Mean nearest-neighbour distance, elastic constant C12 and Poisson's ratio of crystals of three elements

Below are PBEsol values of mean nearest-neighbour distance, elastic constant C12 and Poisson's ratio for 13 crystals of three elements, obtained with the unnamed plane-wave code.

```
crystal,mean nearest-neighbour distance (Å),C12 (GPa),Poisson's ratio
ZnCdO2 (R3m),2.012,90,0.41
TaNb2Ru3 (P4/mmm),2.698,192,0.38
RuWMo2 (Heusler),2.692,250,0.36
BiVO4 (P4/nbm),1.851,94,0.34
ScIn5N6 (P31m),2.128,112,0.34
TmInFe2 (Heusler),2.765,73,0.32
YInCu2 (Heusler),2.831,76,0.31
In4AsP3 (P3m1),2.558,47,0.30
PbSb2O6 (R3),2.056,49,0.29
Ti2InGe (P6_3/mmc),2.601,66,0.29
MoSiAs (P4/nmm),2.548,154,0.28
Sn2TeS3 (R-3m),2.639,24,0.28
Ga2CdTe4 (I-4),2.658,19,0.26
```

Across the table, the Poisson's ratio gives little indication of the mean nearest-neighbour distance. Extremes of mean nearest-neighbour distance: YInCu2 at 2.831 Å and BiVO4 at 1.851 Å.